Below, the density, mean nearest-neighbour distance and density of states near the Fermi level of 6 crystals that contain arsenic are shown. These values were obtained from PBE calculations in Quantum ESPRESSO 7.5. The column of mean atomic mass comes from the formula, not from the calculations.

```
crystal	structure	density (g/cm³)	mean atomic mass (u)	mean nearest-neighbour distance (Å)	DOS within 0.2 eV of the Fermi level (states/eV per atom)
LaZn2AlAs	P4/nmm	5.95	74	2.697	0.3
In3AsN2	P3m1	6.20	75	2.265	0.2
SrPd2As2	I4/mmm	7.29	90	2.739	0.4
Hg2AsF	R3m	7.66	124	2.545	0.2
Hg3As2	Pn-3m	8.77	150	2.849	0.5
SrAu2As2	P4/nmm	9.19	126	2.796	0.4
```

Crystals with a larger mean nearest-neighbour distance mostly have a higher density of states near the Fermi level as well. This is a tendency, not a strict rule.